### Results for oxygen interstitials: density of states near the Fermi level, defect formation energy and maximum shift of a host atom

The table below lists the density of states near the Fermi level, defect formation energy and maximum shift of a host atom of 12 oxygen interstitials. All values were calculated with PBEsol in VASP.

| crystal | crystal structure | defect | DOS within 0.4 eV of the Fermi level (states/eV per atom) | defect formation energy (eV) | max. shift of a host atom (Å) |
|---|---|---|---|---|---|
| Nb2N | P-31m | O interstitial, cell of 28 atoms | 0.46 | −1.566 | 0.062 |
| HfB2 | P6/mmm | O interstitial, cell of 25 atoms | 0.15 | 2.052 | 0.170 |
| YbSi | Cmcm | O interstitial, cell of 33 atoms | 0.34 | −4.521 | 0.234 |
| HfTiC2 | R-3m | O interstitial, cell of 29 atoms | 0.18 | 1.080 | 0.162 |
| TiN | rock salt | O interstitial, cell of 33 atoms | 0.41 | 2.442 | 0.287 |
| TiTaSi2 | R-3m | O interstitial, cell of 29 atoms | 0.53 | −0.323 | 0.208 |
| Sn | diamond | O interstitial, cell of 33 atoms | 0.08 | −1.391 | 0.437 |
| TaNbC | P3m1 | O interstitial, cell of 28 atoms | 0.41 | −2.970 | 0.106 |
| LaGa2 | P6/mmm | O interstitial, cell of 25 atoms | 0.48 | −3.835 | 0.363 |
| Ti7WN8 | P-3m1 | O interstitial, cell of 33 atoms | 0.46 | 1.353 | 0.758 |
| TaNbN | P31m | O interstitial, cell of 28 atoms | 0.42 | −1.380 | 0.069 |
| MgCu2 | cubic Laves | O interstitial, cell of 25 atoms | 0.34 | −1.926 | 0.216 |

In these data, the defect formation energy and the density of states near the Fermi level appear unrelated.

The defect energies are for neutral defects. They assume that atoms are exchanged with the pure elements.